The birefringence and refractive index in this table belong to 6 crystals that contain lanthanum and result from calculations with PBE in Quantum ESPRESSO 7.5. A separate PBEsol relaxation fixed the crystal structures before this step.

| crystal | birefringence, extraordinary less ordinary index | long-wavelength refractive index |
|---|---|---|
| Ba2LaTaO6 (Fm-3m) | 0.0000 | 2.15 |
| La2O3 (P-3m1) | -0.0183 | 2.19 |
| LaCl3 (P6_3/m) | 0.0889 | 1.97 |
| LaAlO3 (R-3c) | -0.0185 | 2.17 |
| LaYCl6 (P-6) | 0.0856 | 1.97 |
| LaAlO3 (I4/mcm) | 0.0322 | 2.17 |

Sort the table by refractive index, and the birefringence mostly decreases along it. La2O3 does not fit this tendency: its refractive index is higher than that of LaAlO3 (R-3c) (2.19 against 2.17), yet its birefringence is higher, -0.0183 against -0.0185.